The table below gives volume per atom and maximum atomic spin moment for 16 crystals that contain vanadium, calculated with PBE+U using VASP.

| crystal | volume per atom (Å³) | max. spin moment of an atom (μB) |
|---|---|---|
| V3InO7 (P2_1/m) | 12.3 | 1.9 |
| Cs2LiV3F12 (R-3m) | 16.5 | 1.9 |
| VSO5 (Pnma) | 12.4 | 1.1 |
| BaCaV2O6 (Cmcm) | 12.0 | 1.0 |
| Na2V2CrO7 (P-42_1m) | 16.4 | 3.6 |
| TiV2Ag6F18 (P1) | 16.4 | 1.0 |
| BaV4In2O12 (I-4) | 19.0 | 0.0 |
| K2Ta4V2O13 (C2/m) | 14.5 | 2.6 |
| VCrAgO4 (Cmcm) | 13.1 | 3.7 |
| V7PbO12 (C2/m) | 11.1 | 1.9 |
| NaVF4 (P2_1/c) | 13.8 | 1.9 |
| Ba3VAlO6 (C2/c) | 15.8 | 1.9 |
| LiV2F7 (C2/c) | 12.1 | 1.9 |
| RbVCoF6 (C2/c) | 16.3 | 2.8 |
| Ba2VRuO6 (Fmmm) | 12.9 | 1.1 |
| MgV2Ni2O8 (P2_1/c) | 13.7 | 1.8 |

Of the crystals listed, BaV4In2O12 has the largest volume per atom (19.0 Å³) and V7PbO12 the smallest (11.1 Å³). In this table the maximum atomic spin moment and the volume per atom show no clear relation.

Whether all of these crystals can be made is not something these calculations show. A few of them exist only on paper.